The table lists band gap and formation energy for 15 crystals of four elements, calculated with r2SCAN in VASP. The mean atomic mass is not a calculated result. It follows from the chemical formula.

| crystal | structure | band gap (eV) | mean atomic mass (u) | formation energy (eV/atom) |
|---|---|---|---|---|
| BaSrZr2O6 | Cmcm | 3.9 | 50.3 | -3.6358 |
| ZrHfGe2O8 | C222 | 3.6 | 45.2 | -2.7285 |
| ScTa2InO8 | Cm | 3.5 | 54.1 | -2.9270 |
| Na3Sc3Ga2N6 | P-6 | 0.2 | 30.5 | -0.7177 |
| CaPdBN | P4/nmm | 0.0 | 42.8 | -1.0603 |
| MgZnSn2As4 | Ama2 | 0.0 | 78.3 | -0.3044 |
| InNi4Sn2Sb | I4/mmm | 0.0 | 88.6 | 0.1415 |
| W2Mo2Si5Ge3 | Pm | 0.0 | 76.5 | -0.2165 |
| Ca3Hf3Pb2C2 | P-4m2 | 0.0 | 109.4 | -0.3620 |
| Hf2TiWO8 | Pmmm | 0.0 | 59.7 | -3.2173 |
| SiGe4SnPb2 | I-4 | 0.0 | 106.5 | 0.1489 |
| CuAgPdSn | Pmmm | 0.0 | 99.1 | -0.1183 |
| AlGa2InSb4 | P222_1 | 0.0 | 96.0 | 0.0622 |
| Ga4GeSb2Te | Cm | 0.0 | 90.3 | -0.1974 |
| Ag3Bi2SbO6 | P-3m1 | 0.0 | 79.9 | -0.6524 |

BaSrZr2O6 has the lowest formation energy in the table, at -3.6358 eV/atom. The highest formation energy, 0.1489 eV/atom, is found for SiGe4SnPb2. Where the mean atomic mass is higher, the formation energy is mostly higher as well. Against the trend, Ca3Hf3Pb2C2, although its mean atomic mass (109.4 u) is higher than that of InNi4Sn2Sb (88.6 u), has a formation energy of -0.3620 eV/atom, which is lower than the 0.1415 eV/atom of InNi4Sn2Sb.